The table lists volume per atom, density and minimum optical phonon frequency for 13 crystals of space group I4/mmm. We compute every value with MACE-MPA-0, running MACE 0.3.16.

```
crystal      volume per atom (Å³)  density (g/cm³)  min. optical phonon at Γ (cm⁻¹)
Li2Nb2PbO7                  12.46             5.76                          -143.30
CoCu2                       11.62             8.86                           137.24
Fe2Au3                      15.77            14.79                            49.29
TiAu2                       17.22            14.21                           113.92
CoPb2N2                     16.70             9.97                           -99.29
AlPd8                       15.20            10.66                            91.85
Lu2CuS4                     19.66             6.54                          -164.30
NaIn2                       26.95             5.19                            56.61
SrLi2Ta2Se7                 23.38             6.02                           -71.50
Ga2BC2                      11.24             5.15                          -173.80
TaV4C5                       9.53             7.75                           106.17
Li2MgNb2O7                  12.18             3.82                          -230.77
Y2AgO4                      13.68             6.06                          -129.38
```

When the density goes up, the minimum optical phonon frequency mostly goes up with it. One exception shows up with Fe2Au3 and CoCu2: Fe2Au3 has the higher density (14.79 g/cm³ against 8.86 g/cm³), and still its minimum optical phonon frequency is lower, 49.29 cm⁻¹ against 137.24 cm⁻¹. NaIn2 and Ga2BC2 have almost the same density, 5.19 g/cm³ and 5.15 g/cm³, but their minimum optical phonon frequency differs clearly: 56.61 cm⁻¹ against -173.80 cm⁻¹. Group the 3 crystals that contain oxygen together, and their mean minimum optical phonon frequency comes to -167.82 cm⁻¹. The rest come to 4.62 cm⁻¹.

When a phonon frequency in the table shows up negative, read it as imaginary. An imaginary frequency means the crystal does not stay stable in this form.